# The band gap and electron affinity of films that contain gallium

The band gap and electron affinity of 8 films that contain gallium are shown below. They were computed with SIESTA at the LDA level. The geometries come from an earlier relaxation with PBE.

| crystal | crystal structure | film | band gap (eV) | electron affinity (eV) |
|---|---|---|---|---|
| Ga5SbAs2P2(11-20) | R3m | 4.1 Å | 1.56 | 3.860 |
| GaInBAs3(11-20) | P3m1 | 7.9 Å | 0.72 | 4.275 |
| AlGa2SbAs2(010) | Cm | 8.4 Å | 0.96 | 4.089 |
| Al2GaAs3(100) | Imm2 | 10.2 Å | 0.82 | 4.464 |
| Al4GaSb5(11-20) | R3m | 8.8 Å | 0.77 | 4.096 |
| GaAlN2(11-20) | P3m1 | 9.5 Å | 2.27 | 3.769 |
| AlGa2As3(11-20) | P3m1 | 4.1 Å | 1.74 | 3.730 |
| Al2GaInN4(100) | I-4 | 11.5 Å | 0.40 | 4.534 |

The band gap and the electron affinity tend to move in opposite directions. A larger band gap usually goes with a smaller electron affinity. The tendency does not hold for Al2GaAs3(100) and GaInBAs3(11-20). The band gap of Al2GaAs3(100) is larger: 0.82 eV against 0.72 eV. But its electron affinity is larger: 4.464 eV against 4.275 eV. The band gap of GaAlN2(11-20) is 2.27 eV. This is the largest value in the table. The band gap of Al2GaInN4(100) is the smallest, at 0.40 eV.